## Calculated volume per atom and density of crystals that contain zirconium

The following table holds the volume per atom and density of 10 crystals that contain zirconium. All values come from calculations with PBEsol in VASP 6.6.1.

| crystal | structure | volume per atom (Å³) | density (g/cm³) |
|---|---|---|---|
| Zr4H3F | I-42m | 13.5 | 6.0 |
| Zr10AlGaSn6 | P-31m | 20.9 | 7.6 |
| ZrC | zinc blende | 16.1 | 5.3 |
| Zr2PdPtSi4 | Pm | 15.4 | 8.0 |
| Zr5SiSn3 | P6_3/mcm | 20.7 | 7.5 |
| ZrRuP | P-62m | 14.9 | 8.3 |
| BaSc2ZrO6 | I-42m | 12.8 | 5.4 |
| ZrNb5N6 | R32 | 10.6 | 8.3 |
| ZrCu2PbS4 | Pm | 19.4 | 5.9 |
| ZrHfSi2 | Pmmm | 17.3 | 7.8 |

Comparing the volume per atom with the density, we see no consistent pattern. Density in g/cm³ is 1.6605 times the ratio of mean atomic mass, in u, to volume per atom, in Å³. Averaging over the 3 crystals that contain silicon, we obtain a density of 7.8 g/cm³. The remaining crystals average 6.7 g/cm³.